## Crystals of space group R-3m: calculated elastic constant C12, transverse speed of sound, Poisson's ratio and formation energy

Below are calculated values of the elastic constant C12, transverse speed of sound, Poisson's ratio and formation energy for 9 crystals of space group R-3m. The method is MACE-MPA-0, and the program is MACE 0.3.16.

| crystal | C12 (GPa) | transverse speed of sound (km/s) | Poisson's ratio | formation energy (eV/atom) |
|---|---|---|---|---|
| Hf3Si3N8 | 149 | 4.2 | 0.2651 | -1.115 |
| Hf3NbC4 | 156 | 4.2 | 0.2236 | -0.923 |
| AlGa2In2N5 | 142 | 3.8 | 0.2737 | -0.093 |
| Ga4InN5 | 131 | 3.7 | 0.2782 | 0.055 |
| Fe4Ni | 120 | 3.1 | 0.3040 | 0.037 |
| MgSiAs2 | 48 | 3.0 | 0.2759 | -0.138 |
| Al2Fe3Mo3 | 145 | 2.4 | 0.3844 | -0.083 |
| ZnNiSe2 | 59 | 2.2 | 0.3320 | -0.251 |
| Mn2GaCdNi4 | 98 | 2.2 | 0.3675 | -0.141 |

Crystals with a higher transverse speed of sound mostly have a lower Poisson's ratio. There are exceptions. The tendency fails for Al2Fe3Mo3 and ZnNiSe2. Of the two, Al2Fe3Mo3 has the higher transverse speed of sound, with 2.4 km/s against 2.2 km/s. But the Poisson's ratio of Al2Fe3Mo3 is higher: 0.3844 against 0.3320. The mean transverse speed of sound is 2.5 km/s for the 3 crystals that contain nickel. It is 3.5 km/s for the remaining crystals.